# Calculated band gaps of crystals that contain tellurium

Below are 16 crystals that contain tellurium. Their band gaps come from calculations with PBEsol+SOC in GPAW. The relaxation of the structures was done beforehand, with PBEsol. The column with the mean atomic mass needs no calculation. The formula is enough to find it.

| crystal | band gap (eV) | mean atomic mass (u) |
|---|---|---|
| PdTe (NiAs type) | 0.000 | 117.01 |
| MgZnTe2 (P-4m2) | 1.222 | 86.22 |
| MgTe (wurtzite) | 2.093 | 75.95 |
| VCu3Te4 (P-43m) | 0.432 | 94.00 |
| ZnTe (P6_3/mmc) | 0.000 | 96.49 |
| RhTe2 (Pnnm) | 0.000 | 119.37 |
| MgTe (zinc blende) | 2.049 | 75.95 |
| Mg2ZnCdTe4 (P-4m2) | 1.145 | 92.10 |
| CsKMgTe2 (P-4m2) | 1.075 | 90.30 |
| Li3SbTe3S (R3m) | 0.292 | 69.68 |
| GeTe (R3m) | 0.294 | 100.11 |
| MgCdTe2 (P-4m2) | 1.118 | 97.98 |
| MgTe2 (Pa-3) | 0.909 | 93.17 |
| SnTe (R3m) | 0.201 | 123.16 |
| BeTe (zinc blende) | 1.490 | 68.31 |
| MgTe (P6_422) | 1.592 | 75.95 |

In most cases, a higher mean atomic mass goes with a smaller band gap. There may be exceptions. Mg2ZnCdTe4 and Li3SbTe3S go against this trend. The mean atomic mass of Mg2ZnCdTe4 is higher (92.10 u against 69.68 u). But its band gap is larger (1.145 eV against 0.292 eV). The 8 crystals that contain magnesium have a mean band gap of 1.400 eV. For the rest, the mean is 0.339 eV.